Calculated band gap and ionisation energy of sheets that contain selenium

The table lists the band gap and ionisation energy of 9 sheets that contain selenium, as calculated with rSCAN in VASP 6.6.1. The geometries used here come from a relaxation carried out beforehand with PBEsol.

| crystal | band gap (eV) | ionisation energy (eV) |
|---|---|---|
| ZrTiSe4 | 0.0 | 5.6 |
| GaIn2Se3 | 2.1 | 6.2 |
| As2Se3 | 1.6 | 5.5 |
| Hf3Se2S4 | 1.1 | 6.2 |
| Zr3Se2S4 | 1.0 | 6.3 |
| GaSe | 2.4 | 6.1 |
| WMo2Se2S4 | 1.8 | 5.9 |
| PtSnSe4 | 1.1 | 5.8 |
| WMoSe4 | 1.7 | 5.4 |

The highest ionisation energy in the table belongs to Zr3Se2S4, at 6.3 eV, and the lowest to WMoSe4, at 5.4 eV. There is no clear tendency linking the band gap to the ionisation energy here. Separating the 3 crystals that contain sulfur from the rest gives a mean ionisation energy of 6.1 eV for the former and 5.8 eV for the latter.